Here are mean nearest-neighbour distance, density and density of states near the Fermi level for 17 crystals of space group P-6m2 that contain silver. The calculations used PBE and were carried out in VASP 6.6.1. Mean atomic masses were not calculated by the method. They are taken from the formula.

```
crystal     mean nearest-neighbour distance (Å)  mean atomic mass (u)  density (g/cm³)  DOS within 0.2 eV of the Fermi level (states/eV per atom)
InCu3AgBi                                2.6595                 103.7              9.2                                                       0.33
In3Cd2Ag3                                3.0030                 111.6              8.5                                                       0.31
Li2Zn2AgAu                               2.6348                  74.9              7.7                                                       0.33
AgAu4Sb                                  2.7956                 169.6             14.5                                                       0.32
Ni3AgBi                                  2.5094                  98.6             10.0                                                       0.77
Al2AgPdSn2                               2.7197                  84.3              6.7                                                       0.34
Ag2Hg                                    2.8387                 138.8             11.6                                                       0.31
MgAg4Ge                                  2.7416                  88.1              8.1                                                       0.29
Sc2TiAgN4                                2.0653                  37.7              4.7                                                       0.19
Al2In3Ag3                                2.8841                  90.3              7.1                                                       0.34
In2Cu2AgAu                               2.7134                 110.3             10.1                                                       0.23
LiLaAg                                   2.9500                  84.6              5.6                                                       0.98
Ag2BiSb                                  2.8801                 136.6              9.0                                                       0.44
LaZnAg                                   2.9283                 104.1              7.2                                                       0.78
Al2NiAgSn2                               2.6502                  76.3              6.3                                                       0.37
Sr2Ag2PbAs                               2.9516                 112.2              6.5                                                       0.42
GaAg6Sb                                  2.9472                 104.8              9.3                                                       0.27
```

The densities mostly follow the mean atomic masses. A crystal with a higher mean atomic mass usually has a higher density. Sr2Ag2PbAs and Ni3AgBi run against this tendency. The mean atomic mass of Sr2Ag2PbAs is higher, at 112.2 u against 98.6 u. Yet its density is lower, at 6.5 g/cm³ against 10.0 g/cm³. The volume per atom is 28.7 Å³ for Sr2Ag2PbAs and 16.4 Å³ for Ni3AgBi. This difference outweighs the heavier atoms of Sr2Ag2PbAs. That is why Sr2Ag2PbAs is less dense than Ni3AgBi.